**Point defects in crystals that contain germanium: maximum gap near the Fermi level, substitution energy and change in volume per atom from calculations**

What you see in the table are the maximum gap near the Fermi level, substitution energy and change in volume per atom of 12 point defects in crystals that contain germanium, calculated with r2SCAN using the unnamed plane-wave code.

| crystal | crystal structure | defect | max. gap near the Fermi level (eV) | substitution energy (eV) | change in volume (%) |
|---|---|---|---|---|---|
| GeNi2O4 | spinel | Bi-doped, cell of 28 atoms | 1.763 | 3.64 | 6.8 |
| Si3GeO8 | C2 | B-doped, cell of 48 atoms | 5.054 | 4.54 | -3.1 |
| Ag2HgGeTe3S | Cm | Se-doped, cell of 32 atoms | 0.244 | 0.08 | 0.7 |
| BaGeB2O6 | R-3 | P-doped, cell of 40 atoms | 1.897 | 6.93 | 3.9 |
| GeO2 | P3_121 | Bi-doped, cell of 27 atoms | 2.233 | 3.65 | 5.3 |
| SiGe | zinc blende | Bi-doped, cell of 54 atoms | 0.527 | 1.66 | 1.5 |
| CaTiGeO5 | C2/c | In-doped, cell of 32 atoms | 3.327 | 7.14 | 3.0 |
| Cu2GeO4 | I4_1/amd | Si-doped, cell of 28 atoms | 0.947 | -3.33 | -1.0 |
| Ge2SnO6 | C2 | Ag-doped, cell of 36 atoms | 1.647 | 7.78 | -1.3 |
| Ge3N4 | P6_3/m | Se-doped, cell of 42 atoms | 1.558 | 5.65 | 0.7 |
| SiGe5N8 | Cc | O-doped, cell of 28 atoms | 2.760 | -0.02 | 1.9 |
| ZnGeN2 | Pna2_1 | B-doped, cell of 32 atoms | 2.460 | 1.17 | -3.6 |

The change in volume per atom spans from -3.6 % for B-doped ZnGeN2 up to 6.8 % for Bi-doped GeNi2O4. If you look for a relation between the substitution energy and the change in volume per atom here, you won't find a clear one.

All defects here are neutral. Their energies assume that atoms are exchanged with the pure elements.